Here we look at 11 crystals that contain tellurium. The table shows their volumes per atom. We calculated these values with r2SCAN+D4, using VASP. The mean atomic mass is not a calculated result. It follows directly from the chemical formula.

| crystal | structure | volume per atom (Å³) | mean atomic mass (u) |
|---|---|---|---|
| Sr2MgTeO6 | P4/mmm | 12.8 | 42 |
| K3NaTe2O6 | P-3 | 18.0 | 41 |
| Zn2TeSe | P-4m2 | 25.3 | 84 |
| Zn3Cd2TeSe4 | Imm2 | 26.0 | 86 |
| Sb2TeS2 | R3m | 27.0 | 87 |
| ZnTe | R-3m | 28.2 | 96 |
| AlInTeSe | Pm | 30.5 | 87 |
| Sb2Te2Se | R-3m | 31.1 | 116 |
| ZnCdTe2 | P-4m2 | 31.4 | 108 |
| GaInAg2Te4 | Fmm2 | 31.8 | 114 |
| Bi3SbTe6 | Pm | 34.8 | 151 |

The volume per atom and the mean atomic mass tend to move together. Where the volume per atom is larger, the mean atomic mass is usually higher too. A few crystals may not follow this. Here is one exception. The volume per atom of K3NaTe2O6 is 18.0 Å³, and that of Sr2MgTeO6 is 12.8 Å³. So K3NaTe2O6 has the larger volume per atom. But the mean atomic mass of K3NaTe2O6 is lower: 41 u, compared with 42 u for Sr2MgTeO6. The volume per atom is largest for Bi3SbTe6. Its value is 34.8 Å³. The volume per atom is smallest for Sr2MgTeO6. Its value is 12.8 Å³.